## Crystals that contain aluminium: densities of states near the Fermi level

The table lists the densities of states near the Fermi level of 10 crystals that contain aluminium, calculated with optB88-vdW in VASP. Before these calculations, all structures had been relaxed with r2SCAN. The mean atomic mass is not a calculated result but follows from the formula.

| crystal | structure | mean atomic mass (u) | DOS within 0.2 eV of the Fermi level (states/eV per atom) |
|---|---|---|---|
| TiAlRu2 | P4/mmm | 69 | 0.62 |
| Ti4AlAsC2 | P-6m2 | 40 | 0.60 |
| AlW7 | Cmmm | 164 | 0.48 |
| TiCrAlC | P-3m1 | 35 | 0.47 |
| TiAlWC | P-3m1 | 68 | 0.35 |
| Nb4AlN5 | C2/m | 47 | 0.32 |
| TiAlMoC | P-3m1 | 46 | 0.32 |
| TiNbAlC | P-3m1 | 45 | 0.31 |
| AlAg2 | Cmcm | 81 | 0.28 |
| Al2AsN | Cm | 36 | 0.03 |

The highest density of states near the Fermi level in the table belongs to TiAlRu2, at 0.62 states/eV per atom, and the lowest to Al2AsN, at 0.03 states/eV per atom. No clear connection between the density of states near the Fermi level and the mean atomic mass appears in these data. The 6 crystals that contain titanium have a mean density of states near the Fermi level of 0.45 states/eV per atom, the others one of 0.28 states/eV per atom.